# Data set: volume per atom and effective electron mass of crystals that contain tellurium

What follows is a table of volume per atom and effective electron mass for 17 crystals that contain tellurium, computed with GPAW 26.7.0 at the PBEsol level.

```
crystal,structure,volume per atom (Å³),electron mass (mₑ)
Zn4Te2SeS,C2,24.10,0.10
K3NaTe2O6,P-3,18.01,1.17
Cd4TeSe2S,P-42m,28.49,0.05
K9Te3H2F,P-3m1,29.10,0.46
CdHgSn2Te4,Cm,30.84,0.19
MgZnCdTe3,P3m1,31.60,0.10
In2CdTe4,I-4,34.16,0.08
Mg3Ag2Te4,P-43m,30.12,0.09
BeCd2Te2Se,P3m1,28.06,0.10
Zn3CdTe3Se,R3m,27.79,0.08
Sn4TeSe4S3,P3m1,25.61,0.40
Cd4TeS3,P-43m,26.73,0.08
Zn2TeSe,Pmn2_1,24.94,0.09
Pb4TeS3,Cm,33.34,0.44
Mg6Te5Se,P31m,32.01,0.18
AlInHgTe4,I-4,32.73,0.10
Cs2HgSnTe4,I-42m,37.95,0.30
```

The volume per atom is largest for Cs2HgSnTe4, with 37.95 Å³, and smallest for K3NaTe2O6, with 18.01 Å³. The effective electron masses do not follow the volumes per atom in any clear way across this set. The mean volume per atom is 33.84 Å³ among the 3 crystals that contain mercury and 28.15 Å³ among the rest.